Electron affinity, ionisation energy and band gap across films that contain selenium

For 14 films that contain selenium, the electron affinity, ionisation energy and band gap were computed at the LDA level with SIESTA. The table gives the results. Before these calculations, all structures were relaxed with a different method, PBEsol.

```
crystal             crystal structure    film  electron affinity (eV)  ionisation energy (eV)  band gap (eV)
Rb2CaHfSe4(010)                  C2/m   8.1 Å                    2.45                   4.557            2.1
Pb2SeS(110)                    P4/mmm  12.0 Å                    3.71                   4.659            1.0
SnPbSeS(11-20)                    R3m   4.2 Å                    3.51                   4.785            1.3
GeSe(11-20)                       R3m   9.8 Å                    4.38                   4.972            0.6
Sb4Te5Se(010)                      Cm   8.5 Å                    4.25                   4.979            0.7
Ge3TeSeS(010)                      Cm   5.9 Å                    4.41                   4.999            0.6
CdPb2SeS2(10-10)                P-3m1  14.2 Å                    4.25                   5.037            0.8
NaLiSb2Se4(010)                    Cm   5.7 Å                    4.55                   5.103            0.5
TlCuSe2(110)                    I-42d   8.3 Å                    4.86                   5.106            0.3
Mg2SeS(010)                      Pmmn  10.6 Å                    3.26                   5.164            1.9
Zn4HgTe2Se3(11-20)                R3m   8.3 Å                    4.01                   5.554            1.5
ZnCdSe2(010)                       Cm  10.3 Å                    4.21                   5.879            1.7
Zn2Cd3Se2S3(11-20)                R3m   8.1 Å                    4.28                   6.154            1.9
MgCdSe2(11-20)                   P3m1   4.3 Å                    3.69                   6.375            2.7
```

The band gap spans from 0.3 eV for TlCuSe2(110) to 2.7 eV for MgCdSe2(11-20). Crystals with a larger band gap mostly have a smaller electron affinity.

Zn2Cd3Se2S3(11-20) and Pb2SeS(110) go against this tendency. Zn2Cd3Se2S3(11-20) has the larger band gap (1.9 eV against 1.0 eV), yet its electron affinity, 4.28 eV, is larger than that of Pb2SeS(110), 3.71 eV. Among the 4 crystals that contain cadmium, the band gap averages 1.8 eV. Outside this group the average is 1.1 eV.